Table 1 lists the net spin moment per atom and Fermi velocity of 11 crystals that contain cobalt, calculated at the rSCAN level with GPAW. Each structure had been relaxed with PBEsol before the present calculations. The column of mean atomic masses follows from the composition alone and required no calculation.

```
crystal             net moment per atom (μB)  mean Fermi velocity (×10⁵ m/s)  mean atomic mass (u)
MnGaCo2 (Heusler)                       1.09                             2.3                    61
Co3Mo (Cu3Au type)                      0.29                             3.0                    68
CoCu2 (fluorite)                        0.69                             6.6                    62
FeCoPt (P3m1)                           1.70                             3.3                   103
CoPd (R-3m)                             1.13                             3.9                    83
BeCo (CsCl type)                        0.23                             3.8                    34
Fe2CoPt (Pmmm)                          1.99                             3.4                    91
CoAg (WC type)                          0.89                             5.7                    83
AlCo (R-3m)                             0.51                             3.3                    43
CoPd (CsCl type)                        1.20                             4.3                    83
CoGe (R-3m)                             0.27                             3.8                    66
```

There is a clear tendency for the mean atomic mass to be higher in crystals whose net spin moment per atom is larger. For MnGaCo2 and Co3Mo, the trend does not hold: the net spin moment per atom is 1.09 μB for MnGaCo2 and 0.29 μB for Co3Mo, whereas the mean atomic mass is 61 u and 68 u, respectively, so the mean atomic mass of MnGaCo2 is lower. Of all entries, Fe2CoPt has the largest net spin moment per atom (1.99 μB) and BeCo the smallest (0.23 μB).